Here we have 19 films with (001) faces. For each one, the surface energy and mean nearest-neighbour distance were calculated with PET-MAD-S 1.6 in UPET.

| crystal | crystal structure | film | surface energy (J/m²) | mean nearest-neighbour distance (Å) |
|---|---|---|---|---|
| Au(001) | fcc | 16.3 Å | 1.077 | 2.91 |
| ZnCu2(001) | Cmcm | 9.2 Å | 1.602 | 2.53 |
| AlAs(001) | rock salt | 13.1 Å | 0.480 | 2.58 |
| MgF2(001) | rutile | 7.5 Å | 1.210 | 1.91 |
| NbW(001) | P2_1/m | 5.3 Å | 2.905 | 2.57 |
| VNi2(001) | Immm | 3.8 Å | 2.909 | 2.49 |
| Pb(001) | fcc | 9.8 Å | 0.327 | 3.39 |
| CaBi2(001) | Cmcm | 6.8 Å | 0.646 | 3.23 |
| Rh(001) | fcc | 3.8 Å | 2.671 | 2.58 |
| SnF2(001) | P4_12_12 | 8.2 Å | 0.093 | 2.07 |
| HfSi2(001) | Cmcm | 9.1 Å | 1.785 | 2.52 |
| PbF2(001) | Pnma | 11.5 Å | 0.286 | 2.37 |
| BaS(001) | rock salt | 19.3 Å | 0.380 | 3.16 |
| HfN(001) | rock salt | 13.6 Å | 1.430 | 2.22 |
| Ta2NbGe6(001) | C222 | 6.7 Å | 1.723 | 2.64 |
| TiTa2C3(001) | I4/mmm | 13.2 Å | 1.261 | 2.13 |
| CoSi(001) | P2_13 | 6.6 Å | 2.087 | 2.28 |
| W(001) | Pm-3n | 8.2 Å | 3.653 | 2.51 |
| HfVGe(001) | I4/mmm | 7.2 Å | 1.950 | 2.64 |

Pb(001) has the largest mean nearest-neighbour distance here, 3.39 Å. MgF2(001) has the smallest, 1.91 Å. Sorting by surface energy does not sort the mean nearest-neighbour distance. The two look unrelated in this set of crystals.